The table gives change in volume per atom and distance to the site's neighbours for 7 niobium-doped crystals, calculated with PBEsol in VASP.

| crystal | crystal structure | defect | change in volume (%) | mean distance to neighbours (Å) |
|---|---|---|---|---|
| HfTi3O8 | P2/m | Nb-doped, cell of 24 atoms | 1.8 | 1.994 |
| BaSnO3 | cubic perovskite | Nb-doped, cell of 40 atoms | 1.2 | 1.996 |
| TiMnO3 | R-3 | Nb-doped, cell of 40 atoms | 1.0 | 2.009 |
| TiSiC2 | P6_3mc | Nb-doped, cell of 32 atoms | 0.8 | 2.029 |
| TaRe2 | I4/mmm | Nb-doped, cell of 27 atoms | 0.6 | 2.746 |
| ZnCdW2O8 | P2 | Nb-doped, cell of 24 atoms | 0.2 | 2.004 |
| Hf2Ge | I4/mcm | Nb-doped, cell of 24 atoms | -0.9 | 3.154 |

Where the change in volume per atom is larger, the distance to the site's neighbours is mostly smaller. Nb-doped TiSiC2 and Nb-doped ZnCdW2O8 go against this tendency. The change in volume per atom of Nb-doped TiSiC2 is 0.8 % and that of Nb-doped ZnCdW2O8 is 0.2 %, but the distance to the site's neighbours of Nb-doped TiSiC2, 2.029 Å, is larger than that of Nb-doped ZnCdW2O8, 2.004 Å.